### Calculated elastic constant C11, Young's modulus and elastic constant C33 across crystals that contain oxygen

We compute the elastic constant C11, Young's modulus and elastic constant C33 of 17 crystals that contain oxygen with r2SCAN+D3(BJ)-ATM, using the unnamed code, and collect the results in the table.

| crystal | structure | C11 (GPa) | Young's modulus (GPa) | C33 (GPa) |
|---|---|---|---|---|
| Al2O3 | R-3c | 506.21 | 413.8 | 509.6 |
| LaTaSiGeO8 | I-4m2 | 373.55 | 206.6 | 413.5 |
| La2YAl3O9 | P-3m1 | 430.42 | 357.7 | 443.5 |
| KBa4Bi3O | I4/mcm | 51.29 | 43.7 | 47.3 |
| SiGeO4 | P-42_1m | 392.52 | 456.1 | 680.9 |
| HfO2 | rutile | 286.94 | 281.8 | 491.8 |
| IrO2 | rutile | 341.10 | 288.5 | 676.1 |
| LaTaGe2O8 | I-4m2 | 336.50 | 182.8 | 431.1 |
| LiAuO | I4/mmm | 137.58 | 71.7 | 98.6 |
| ZrSiO4 | P-42_1m | 321.44 | 285.5 | 580.0 |
| ScInO3 | R3c | 312.60 | 202.1 | 245.8 |
| LiAlO2 | R-3m | 450.08 | 287.2 | 281.0 |
| ScAlO3 | R3c | 408.80 | 281.4 | 264.3 |
| TiSiO4 | P-42_1m | 363.14 | 398.0 | 608.1 |
| SnSiO4 | P-42_1m | 330.22 | 359.5 | 599.6 |
| KBa4Sb3O | I4/mcm | 56.06 | 46.9 | 51.8 |
| KBa4P3O | I4/mcm | 66.39 | 52.5 | 71.7 |

The elastic constant C33 ranges from 47.3 GPa for KBa4Bi3O to 680.9 GPa for SiGeO4. Where the Young's modulus is higher, the elastic constant C33 is usually higher too. An exception is Al2O3, whose Young's modulus of 413.8 GPa is higher than that of IrO2 (288.5 GPa), while its elastic constant C33, 509.6 GPa, is lower than that of IrO2, 676.1 GPa. Compare ZrSiO4 and LiAlO2: the Young's modulus is almost equal (285.5 GPa, 287.2 GPa), whereas the elastic constant C33 differs clearly (580.0 GPa, 281.0 GPa).